Data set: mean nearest-neighbour distance, formation energy and density of crystals of space group P6_3/mmc

We calculate the mean nearest-neighbour distance, formation energy and density of 15 crystals of space group P6_3/mmc with PBEsol, running VASP 6.6.1, and collect the results in this table. The mean atomic mass column needs only the formula of each crystal, not a calculation.

```
crystal	mean nearest-neighbour distance (Å)	formation energy (eV/atom)	mean atomic mass (u)	density (g/cm³)
InAuTe	2.951	-0.0493	146.46	9.1
LiTaTe2	2.805	-0.5727	110.77	8.4
BaCuSb	2.924	-0.7078	107.55	6.4
Ta3VC2	2.286	-0.3819	102.97	13.2
Co2W	2.423	-0.0520	100.57	14.4
VRu3	2.606	-0.1075	88.54	11.1
Mn2Sn	2.598	0.1834	76.20	8.3
SrIn2P2	2.705	-0.6108	75.84	4.9
SrSnS3	2.701	-0.9360	60.50	4.1
SrSnO3	2.234	-2.0286	50.87	5.6
GaGeN2	1.856	0.2483	42.59	6.0
V4ZnC3	2.098	-0.5109	38.15	6.2
MoSiN2	2.040	-0.2429	38.01	7.1
Cr2AlC	2.117	-0.2333	35.75	5.5
TiAl3C3	2.030	-0.2889	23.55	3.6
```

The data show a tendency for the density to follow the mean atomic mass, so crystals with a higher mean atomic mass mostly show a higher density. Compare SrIn2P2 with MoSiN2: SrIn2P2 has a higher mean atomic mass (75.84 u against 38.01 u), and still its density is lower (4.9 g/cm³ against 7.1 g/cm³). SrIn2P2 is less dense than MoSiN2 despite its heavier atoms. The reason is the volume per atom, 25.740 Å³ for SrIn2P2 against 8.888 Å³ for MoSiN2. Averaged over the 3 crystals that contain strontium, the density comes to 4.9 g/cm³. The other crystals give a mean of 8.3 g/cm³. Co2W has the highest density in the table, at 14.4 g/cm³, and TiAl3C3 has the lowest, at 3.6 g/cm³.